**Crystals of space group R-3m: maximum atomic spin moment and formation energy**

The table below lists the maximum atomic spin moment and formation energy of 13 crystals of space group R-3m, as calculated with PBE in VASP. The mean atomic mass is included for reference. It is obtained from the formula, not from the calculations.

| crystal | mean atomic mass (u) | max. spin moment of an atom (μB) | formation energy (eV/atom) |
|---|---|---|---|
| KCrS2 | 39 | 2.95 | −0.94 |
| Co3AuSi6 | 54 | 0.00 | −0.38 |
| NiAu | 128 | 0.44 | 0.17 |
| Mg7Nb4V2 | 50 | 0.00 | 0.44 |
| MgNiO2 | 29 | 1.55 | −1.67 |
| VMn6Ni3Mo2 | 62 | 1.41 | 0.06 |
| Y3Al7Ni2 | 48 | 0.00 | −0.58 |
| CeY | 115 | 0.71 | 0.10 |
| Ni3PdSi6 | 45 | 0.00 | −0.41 |
| Co10As4P | 61 | 0.00 | −0.22 |
| Mn3SnO | 60 | 3.11 | −0.32 |
| La5Fe2Co17 | 75 | 2.59 | −0.03 |
| K4In2Ni7 | 61 | 0.71 | 0.38 |

The formation energy and the maximum atomic spin moment do not appear to be related in any clear way here.